# Crystals of space group P4mm: minimum optical phonon frequency, longitudinal speed of sound and elastic constant C44

The minimum optical phonon frequency, longitudinal speed of sound and elastic constant C44 of 18 crystals of space group P4mm were calculated with UPET at the PET-OMat-S level and are collected in the table.

```
crystal	min. optical phonon at Γ (cm⁻¹)	longitudinal speed of sound (km/s)	C44 (GPa)
TiTaNbCo9	104	5.95	155.0
CuPtIrRu	92	4.87	122.3
MnFe2Ni5Pd4	89	4.90	111.0
Cr2WMoN2	120	6.77	109.9
FeNi3Pt4	85	4.14	105.8
Fe2Pd3Pt3	84	4.35	101.1
TiAlCoIr	140	5.36	99.3
Al3NiPtIr	64	5.07	99.0
TiAlWMo	171	5.48	97.9
Ni3PdPt4	85	4.42	96.9
TiGaNiRu	151	5.76	69.4
Fe2Co3Ag3	89	4.42	63.9
ReMoO6	80	6.99	62.2
Fe2PdPt	81	4.16	61.4
Ni2Pd2SiGe	108	5.21	56.4
ScMnCoMo	103	5.54	52.5
CeDyFe2Si2	97	4.57	26.2
ZrInCoAu	65	3.37	15.6
```

The elastic constant C44 ranges from 15.6 GPa for ZrInCoAu to 155.0 GPa for TiTaNbCo9. The longitudinal speed of sound and the elastic constant C44 do not appear to be related here in any clear way.